# Calculated values of effective electron mass and lattice parameter a for crystals of space group C222

For 12 crystals of space group C222 I calculated the effective electron mass and lattice parameter a with PBEsol, running the calculations in Quantum ESPRESSO. The results are in the table that follows.

| crystal | electron mass (mₑ) | a (Å) |
|---|---|---|
| Y2Sc5InN8 | 0.233 | 6.512 |
| HfSi3O8 | 0.455 | 5.119 |
| Ge2CO6 | 0.486 | 5.032 |
| HfSi2GeO8 | 0.537 | 5.178 |
| HfSi2O6 | 0.577 | 5.175 |
| ZrTi3O8 | 0.638 | 5.404 |
| Zn2BeF6 | 0.704 | 5.790 |
| GeC2O6 | 0.770 | 4.461 |
| ZrGe2O6 | 0.837 | 5.452 |
| ZrHf2TiO8 | 0.864 | 5.562 |
| TiC2O6 | 1.973 | 4.240 |
| Ti4GeSnO12 | 2.490 | 5.694 |

Of all the crystals here, Ti4GeSnO12 has the largest effective electron mass (2.490 mₑ), while Y2Sc5InN8 has the smallest (0.233 mₑ). In this table I see no clear relation between the effective electron mass and the lattice parameter a. The 4 crystals that contain titanium have a mean effective electron mass of 1.491 mₑ, the others one of 0.575 mₑ.

Not all of these crystals are known to be makeable, and calculations of this kind cannot settle that. Some exist only on paper.